Crystals that contain indium, calculated shear modulus, mean nearest-neighbour distance and density

For 10 crystals that contain indium, we calculated the shear modulus, mean nearest-neighbour distance and density with PET-OMAD-S, using UPET. The results are collected in the table below.

| crystal | structure | shear modulus (GPa) | mean nearest-neighbour distance (Å) | density (g/cm³) |
|---|---|---|---|---|
| Ga2In4As3P3 | Cm | 30.50 | 2.487 | 5.1 |
| Li4In2CdPd | R3m | 19.95 | 2.729 | 5.8 |
| NbInC2 | P6_3mc | 40.74 | 2.053 | 6.4 |
| Al2In4AsP5 | Pm | 31.93 | 2.451 | 4.3 |
| Al2GaInSb4 | Pmm2 | 24.74 | 2.673 | 5.0 |
| In5Sb3As2 | Imm2 | 21.94 | 2.697 | 5.7 |
| InTlS2 | I4/mcm | 13.80 | 2.699 | 6.4 |
| InCu3Rh2O6 | C2/m | 38.09 | 1.886 | 6.9 |
| AlIn4As5 | Cm | 25.84 | 2.565 | 5.3 |
| ScAl2InSb4 | Pmm2 | 13.71 | 2.712 | 4.6 |

The highest shear modulus belongs to NbInC2, at 40.74 GPa. The lowest belongs to ScAl2InSb4, at 13.71 GPa. As a rule, the shear modulus tends to be lower where the mean nearest-neighbour distance is larger. Against the tendency, the shear modulus of Li4In2CdPd is higher than that of InTlS2 (19.95 GPa against 13.80 GPa), even though Li4In2CdPd has the larger mean nearest-neighbour distance (2.729 Å against 2.699 Å).